Exercise: bulk modulus, elastic constant C11 and lattice parameter a for crystals of the ReO3 type

The table lists the bulk modulus, elastic constant C11 and lattice parameter a of 11 crystals of the ReO3 type. All values were calculated with PBEsol in VASP.

```
crystal  bulk modulus (GPa)  C11 (GPa)  a (Å)
ReO3                  258.9        659  3.768
OsO3                  250.2        620  3.746
WO3                   246.8        649  3.808
MoO3                  224.4        576  3.789
Au3N                  120.3        209  4.240
WS3                   104.2        238  4.638
ScF3                   97.5        255  4.026
WSe3                   83.9        189  4.889
YF3                    78.1        210  4.331
YH3                    36.4        102  4.216
YBr3                   32.2         85  5.510
```

- As a rule, the elastic constant C11 is higher in the crystals whose bulk modulus is higher. The rule is not strict.
- The trend has exceptions. One is Au3N. Its bulk modulus is 120.3 GPa, above the 97.5 GPa of ScF3. But its elastic constant C11, 209 GPa, is lower than the 255 GPa of ScF3.
- Consider WO3 649 GPa, WS3 238 GPa, WSe3 189 GPa. Only one element is replaced, by the next one down the group. The elastic constant C11 goes down every time.